### Calculated ionisation energy and electron affinity of films that contain bismuth

For 8 films that contain bismuth, the ionisation energy and electron affinity were calculated with HSE06@PBE using GPAW and are given below. The structures used here had been relaxed with r2SCAN in a previous step.

| crystal | crystal structure | film | ionisation energy (eV) | electron affinity (eV) |
|---|---|---|---|---|
| Ca4Bi2O(100) | I4/mmm | 9.4 Å | 3.3 | 2.6 |
| BiPO4(001) | Cmcm | 14.4 Å | 8.2 | 2.9 |
| NaBiS2(11-20) | R-3m | 16.3 Å | 5.3 | 3.0 |
| Li9Bi2Sb(001) | Immm | 21.0 Å | 4.2 | 3.1 |
| BiSeI(010) | Pnma | 8.5 Å | 6.5 | 3.7 |
| CdBiS2Br(100) | C2/m | 19.9 Å | 5.6 | 3.9 |
| SrBi2O6(11-20) | P-31m | 5.6 Å | 8.4 | 5.9 |
| NaBiF6(001) | Fm-3m | 13.0 Å | 11.8 | 6.5 |

The electron affinity and the ionisation energy tend to rise together: a larger electron affinity usually comes with a higher ionisation energy. Li9Bi2Sb(001) does not follow this tendency: its electron affinity is larger than that of BiPO4(001) (3.1 eV compared with 2.9 eV), yet its ionisation energy is lower (4.2 eV compared with 8.2 eV). Of the crystals listed, NaBiF6(001) has the highest ionisation energy (11.8 eV) and Ca4Bi2O(100) the lowest (3.3 eV).